### Table of minimum optical phonon frequency and maximum zone-centre phonon frequency without LO shift: crystals of space group P-43m that contain nitrogen

For 6 crystals of space group P-43m that contain nitrogen, GPAW 26.7.0 calculations at the PBEsol level give the minimum optical phonon frequency and maximum zone-centre phonon frequency without LO shift shown below. Mean atomic mass comes from the formula, not from the calculations.

| crystal | min. optical phonon at Γ (cm⁻¹) | max. phonon at Γ, no LO shift (cm⁻¹) | mean atomic mass (u) |
|---|---|---|---|
| Mg4HfN4 | 201.4 | 679.00 | 37 |
| Cu4NF | −37.7 | 713.17 | 48 |
| Cu4NCl | −40.2 | 706.31 | 51 |
| Mg4TiN4 | 199.3 | 626.77 | 22 |
| Cu4BrN | −45.2 | 709.89 | 58 |
| Mg4SnN4 | 190.2 | 604.37 | 30 |

Crystals with a higher mean atomic mass mostly have a lower minimum optical phonon frequency. Mg4HfN4 and Mg4TiN4 break the pattern. The mean atomic mass of Mg4HfN4 is higher (37 u against 22 u), but its minimum optical phonon frequency is higher (201.4 cm⁻¹ against 199.3 cm⁻¹). Averaged over the 3 crystals that contain magnesium, the minimum optical phonon frequency is 197.0 cm⁻¹. Over the remaining crystals it is −41.0 cm⁻¹.

Imaginary frequencies are listed as negative values. Where one appears, the structure is not stable in this form.